### Calculated density of states near the Fermi level and mean nearest-neighbour distance for a set of crystals of space group I4/mmm

We report the density of states near the Fermi level and mean nearest-neighbour distance of 6 crystals of space group I4/mmm. All values were obtained from PBE+D4 calculations performed with VASP 6.6.1.

\begin{tabular}{lrr}
\hline
crystal & DOS within 0.2 eV of the Fermi level (states/eV per atom) & mean nearest-neighbour distance (Å) \\
\hline
KLaBi & 0.645 & 3.4747 \\
Ca & 1.389 & 3.7540 \\
BaLaBi & 1.255 & 3.5267 \\
Ba2Bi & 0.648 & 3.6123 \\
In & 0.452 & 3.2999 \\
La & 2.046 & 3.5965 \\
\hline
\end{tabular}

The mean nearest-neighbour distance ranges from 3.2999 Å for In to 3.7540 Å for Ca. The density of states near the Fermi level generally follows the mean nearest-neighbour distance, being higher in crystals whose mean nearest-neighbour distance is larger. A counterexample is given by Ca and La. With a mean nearest-neighbour distance of 3.7540 Å, Ca exceeds La (3.5965 Å) in this respect, but its density of states near the Fermi level, 1.389 states/eV per atom, is lower than the 2.046 states/eV per atom found for La. The mean nearest-neighbour distance of Ba2Bi (3.6123 Å) is close to that of La (3.5965 Å), whereas their density of states near the Fermi level values, 0.648 states/eV per atom and 2.046 states/eV per atom, are distinctly different.